Below are calculated values for 10 crystals of three elements. The table gives the band gap and median optical transition energy, computed with PBEsol in VASP.

```
crystal                    band gap (eV)  median optical transition energy (eV)
Be4SO3 (Imma)                       3.85                                  9.916
ZrW2O8 (C2/m)                       2.94                                  6.597
Zn2SiO4 (I-42d)                     2.71                                 10.412
PbZrO3 (cubic perovskite)           2.33                                  5.683
SiPb6O8 (F-43m)                     2.10                                  5.127
LaYO3 (cubic perovskite)            2.04                                  5.784
Si2PN3 (P2_1)                       1.81                                  5.890
Ga3InS6 (P1)                        1.78                                  5.550
CuBSe2 (I-42d)                      1.36                                  4.488
GaIn3S6 (P1)                        1.12                                  5.292
```

The median optical transition energy is highest for Zn2SiO4 (10.412 eV) and lowest for CuBSe2 (4.488 eV). As a tendency, the median optical transition energy is higher in crystals whose band gap is larger. Compare PbZrO3 with Si2PN3. The band gap is 2.33 eV for PbZrO3 and 1.81 eV for Si2PN3. The median optical transition energy is 5.683 eV for PbZrO3 and 5.890 eV for Si2PN3, so it is lower for the crystal with the larger band gap. SiPb6O8 and Ga3InS6 form one more exception. The band gap is larger for SiPb6O8 (2.10 eV) than for Ga3InS6 (1.78 eV). The median optical transition energy, however, is lower for SiPb6O8. It is 5.127 eV, compared with 5.550 eV for Ga3InS6. The mean median optical transition energy is 7.253 eV for the 6 crystals that contain oxygen, and 5.305 eV for the others.